### Crystals of two elements: density and mean nearest-neighbour distance

Calculations with PET-OMat-S in UPET 0.3.1 were carried out for 9 crystals of two elements. The table gives the resulting density and mean nearest-neighbour distance. The column for mean atomic mass requires no calculation of the kind described above. It is determined by the formula.

```
crystal    structure  density (g/cm³)  mean atomic mass (u)  mean nearest-neighbour distance (Å)
WMo3            P2/m             12.3                 117.9                                 2.74
Co4Cu3          P3m1              9.0                  60.9                                 2.46
BiSb3          Fm-3m              8.4                 143.6                                 3.33
LiIn3       P6_3/mmc              6.0                  87.8                                 3.18
Be5Pd          F-43m              4.7                  25.2                                 2.24
CoCu            P2/m              9.0                  61.2                                 2.45
HfB2          P6/mmm             11.1                  66.7                                 2.05
HfFe2    cubic Laves             11.5                  96.7                                 2.60
NiIr2      CdI2 type             18.2                 147.7                                 2.60
```

Crystals with a larger mean nearest-neighbour distance tend to have a higher mean atomic mass as well. Comparing LiIn3 with NiIr2 gives a counterexample. The mean nearest-neighbour distance is larger for LiIn3 (3.18 Å against 2.60 Å), while the mean atomic mass is lower (87.8 u against 147.7 u). The same departure is seen for Co4Cu3 relative to HfB2. Although Co4Cu3 has the larger mean nearest-neighbour distance (2.46 Å against 2.05 Å for HfB2), its mean atomic mass, 60.9 u, is lower than that of HfB2, which is 66.7 u. BiSb3 shows the largest mean nearest-neighbour distance, 3.33 Å, whereas HfB2 shows the smallest, 2.05 Å.